**The density of states near the Fermi level, surface energy and mean nearest-neighbour distance of films with (101) faces from calculation**

I ran PBE calculations in SIESTA for 6 films with (101) faces, and the table gives their density of states near the Fermi level, surface energy and mean nearest-neighbour distance.

```
crystal        crystal structure    film  DOS within 0.2 eV of the Fermi level (states/eV per atom)  surface energy (J/m²)  mean nearest-neighbour distance (Å)
AuPt(101)                 P4/mmm   3.7 Å                                                        1.4                  1.576                                2.742
TiCu(101)                 P4/nmm   8.3 Å                                                        1.0                  2.402                                2.577
SrNi2As2(101)             I4/mmm  11.6 Å                                                        0.7                  0.837                                2.505
La2BiO2(101)              I4/mmm   3.9 Å                                                        0.5                  0.777                                2.500
SrNi2Ge2(101)             I4/mmm  11.5 Å                                                        0.7                  1.136                                2.492
CuO(101)                P4_2/mmc  10.1 Å                                                        0.6                  0.798                                1.907
```

The surface energy and the density of states near the Fermi level tend to move together in this set: crystals with a higher surface energy usually have a higher density of states near the Fermi level. An exception to this is TiCu(101). Its surface energy (2.402 J/m²) is higher than that of AuPt(101) (1.576 J/m²), yet its density of states near the Fermi level (1.0 states/eV per atom) is lower than the 1.4 states/eV per atom of AuPt(101). The highest surface energy in the table belongs to TiCu(101) (2.402 J/m²), the lowest to La2BiO2(101) (0.777 J/m²).